### The density of states near the Fermi level and formation energy of crystals of space group C2/m

The table lists the density of states near the Fermi level and formation energy of 8 crystals of space group C2/m, calculated with r2SCAN in the unnamed plane-wave code.

| crystal | DOS within 0.2 eV of the Fermi level (states/eV per atom) | formation energy (eV/atom) |
|---|---|---|
| WMoSi4 | 0.1 | -0.39 |
| Zn2Al5 | 0.3 | 0.03 |
| TiMo3N4 | 0.4 | -0.82 |
| Hf6Al2CN | 0.5 | -0.88 |
| Ni5Si3Ge2 | 0.5 | -0.18 |
| Al2NiRh | 0.5 | -0.58 |
| Zr2Nb2ReW | 0.6 | -0.20 |
| HfCoNiSi2 | 0.6 | -0.72 |

The highest formation energy belongs to Zn2Al5, at 0.03 eV/atom. The lowest formation energy belongs to Hf6Al2CN, at -0.88 eV/atom. Sorting the crystals by density of states near the Fermi level leaves the formation energy without any clear order, so the two appear unrelated in this set.